Data brief on films with (110) faces that contain copper: mean nearest-neighbour distance and maximum atomic spin moment

Below are the mean nearest-neighbour distance and maximum atomic spin moment of 7 films with (110) faces that contain copper, each calculated with PBEsol using GPAW 26.7.0.

| crystal | crystal structure | film | mean nearest-neighbour distance (Å) | max. spin moment of an atom (μB) |
|---|---|---|---|---|
| Co4CuPd(110) | – | 7 Å, Cu at the surface | 2.37 | 1.869 |
| CoCu3(110) | Pmmm | 4.1 Å | 2.41 | 1.674 |
| AlCo2Cu2(110) | Imm2 | 6.2 Å | 2.43 | 1.607 |
| AlCoCu(110) | half-Heusler | 9.7 Å | 2.34 | 1.030 |
| NiCu(110) | P4/mmm | 7.0 Å | 2.43 | 0.737 |
| Rb2CuBr2Cl2(110) | Cmce | 9.8 Å | 2.60 | 0.472 |
| TiCu2Au(110) | P4/mmm | 4.5 Å | 2.55 | 0.208 |

The maximum atomic spin moment and the mean nearest-neighbour distance tend to move in opposite directions in this table. CoCu3(110) and AlCoCu(110) do not fit the tendency. With 1.674 μB against 1.030 μB, CoCu3(110) has the larger maximum atomic spin moment, while its mean nearest-neighbour distance of 2.41 Å is larger than the 2.34 Å of AlCoCu(110). Rb2CuBr2Cl2(110) has the largest mean nearest-neighbour distance here (2.60 Å), while AlCoCu(110) has the smallest (2.34 Å).